Below are maximum atomic spin moment and maximum shift of a host atom of 13 point defects in crystals that contain manganese. All values were calculated in the unnamed code with PBEsol.

```
crystal    crystal structure                                                                        defect  max. spin moment of an atom (μB)  max. shift of a host atom (Å)
MnInCu4               P6_3mc                             In-on-Cu antisite (site 2 of 2), cell of 36 atoms                             3.938                           0.11
MnSe                    Immm  Se-on-Mn antisite, +2% biaxial strain in the (11-20) plane, cell of 36 atoms                             4.090                           0.22
Na2MnCl4                Pbam                                    Cl vacancy (4-fold site), cell of 27 atoms                             4.237                           0.67
Mn2Ni3Pt3               P4mm             Mn-on-Ni antisite (next to 4 Mn, 6 Ni and 2 Pt), cell of 32 atoms                             3.427                           0.03
MnNiF4                  Cmmm                                           Mn-on-Ni antisite, cell of 24 atoms                             4.038                           0.09
MnCr2O4               spinel                                     O vacancy (site 1 of 2), cell of 27 atoms                             3.826                           0.19
MnPd2                   Pnma                                    Pd vacancy (site 2 of 2), cell of 23 atoms                             3.795                           0.08
MnNi9Pt2                Cmmm                                                  Pt vacancy, cell of 23 atoms                             3.149                           0.07
CeMn2Ge2              I4/mmm                                                  Ce vacancy, cell of 24 atoms                             2.074                           0.06
LiMnPd2              Heusler                                                  Li vacancy, cell of 31 atoms                             3.777                           0.04
Sc2MnPt9              P4/mmm                                              N interstitial, cell of 25 atoms                             3.811                           0.13
MnBi2Se4                C2/m                             Mn-on-Bi antisite (6-fold site), cell of 28 atoms                             4.094                           0.31
BaMn2As2              I4/mmm                                                  Ba vacancy, cell of 24 atoms                             2.998                           0.17
```

Maximum atomic spin moment and maximum shift of a host atom tend to rise together. The trend does not hold for the Pd vacancy in MnPd2 and the Ba vacancy in BaMn2As2. The Pd vacancy in MnPd2 has the larger maximum atomic spin moment, 3.795 μB against 2.998 μB, but its maximum shift of a host atom is smaller, 0.08 Å against 0.17 Å. The Cl vacancy in Na2MnCl4 has the largest maximum shift of a host atom (0.67 Å), the Mn-on-Ni antisite in Mn2Ni3Pt3 the smallest maximum shift of a host atom (0.03 Å).